# Minimum direct gap and bulk modulus of selected crystals of space group P4_2/mnm

The table lists the minimum direct gap and bulk modulus of 9 crystals of space group P4_2/mnm, calculated with PBEsol in VASP.

| crystal | minimum direct gap (eV) | bulk modulus (GPa) |
|---|---|---|
| SiO2 | 5.3 | 293.9 |
| MgP2O6 | 2.6 | 242.3 |
| GeO2 | 1.6 | 230.6 |
| TiO2 | 1.8 | 227.3 |
| AlN | 3.8 | 190.3 |
| NiF2 | 1.1 | 127.8 |
| MnF2 | 2.1 | 95.8 |
| GaP | 1.3 | 77.8 |
| Ge | 0.9 | 57.5 |

There is a general tendency for the bulk modulus to increase with the minimum direct gap. Compare AlN with GeO2: the minimum direct gap is 3.8 eV and 1.6 eV respectively, so AlN has the larger minimum direct gap, yet its bulk modulus is lower (190.3 GPa against 230.6 GPa). The bulk modulus ranges from 57.5 GPa for Ge to 293.9 GPa for SiO2.